Films that contain germanium: density of states near the Fermi level and work function

For 9 films that contain germanium, density of states near the Fermi level and work function were computed at the PBE level with SIESTA, as listed below. Structures were relaxed beforehand with LDA.

```
crystal,crystal structure,film,DOS within 0.2 eV of the Fermi level (states/eV per atom),work function (eV)
Ni2SiGe(010),Pmc2_1,16.8 Å,0.416,4.17
W3Si4Ge2(010),C2/m,6.8 Å,0.689,4.21
TiSiGe(010),Fdd2,4.3 Å,0.746,3.89
CaGe(001),Cmcm,7.9 Å,0.444,3.16
Ge3C(11-20),R3m,7.1 Å,0.249,4.17
NiPdSiGe(010),Pmn2_1,16.6 Å,0.390,4.59
CaZnBeGe2(100),P4/nmm,8.1 Å,0.241,3.73
TiGe2(100),Fddd,6.2 Å,0.839,3.82
HfGe2(001),Cmcm,3.7 Å,0.743,4.14
```

The density of states near the Fermi level is highest for TiGe2(100) at 0.839 states/eV per atom and lowest for CaZnBeGe2(100) at 0.241 states/eV per atom. Sorting by work function gives no recognizable pattern in density of states near the Fermi level. Ni2SiGe(010): work function 4.17 eV, density of states near the Fermi level 0.416 states/eV per atom. W3Si4Ge2(010): work function 4.21 eV, density of states near the Fermi level 0.689 states/eV per atom. Close in work function, far apart in density of states near the Fermi level.